**Change in volume per atom and distance to the site's neighbours for a set of phosphorus-doped crystals**

The table below lists the change in volume per atom and distance to the site's neighbours of 9 phosphorus-doped crystals, calculated with GFN1-xTB in tblite.

| crystal | crystal structure | defect | change in volume (%) | mean distance to neighbours (Å) |
|---|---|---|---|---|
| WS2 | P6_3/mmc | P-doped, cell of 24 atoms | -1.5 | 2.454 |
| BeTe | zinc blende | P-doped, cell of 54 atoms | -1.3 | 2.212 |
| Ge | P6_3/mmc | P-doped, cell of 32 atoms | -0.7 | 2.529 |
| GeSn | Imm2 | P-doped, cell of 30 atoms | -0.5 | 2.554 |
| GaAlAs2 | P-4m2 | P-doped, cell of 32 atoms | -0.4 | 2.404 |
| Ge7Sn | Cm | P-doped, cell of 32 atoms | -0.4 | 2.522 |
| SiGe5 | Cm | P-doped, +1.5% biaxial strain in the (11-20) plane, cell of 24 atoms | -0.3 | 2.529 |
| SiSn | wurtzite | P-doped, cell of 36 atoms | -0.2 | 2.604 |
| TiC | rock salt | P-doped, cell of 32 atoms | 3.4 | 2.318 |

- At the top of the distance to the site's neighbours range sits P-doped SiSn with 2.604 Å. At the bottom is P-doped BeTe with 2.212 Å.
- Distance to the site's neighbours and change in volume per atom do not appear to be related in any clear way here.
- Averaged over the 3 crystals that contain tin, the distance to the site's neighbours is 2.560 Å, against 2.408 Å for the rest.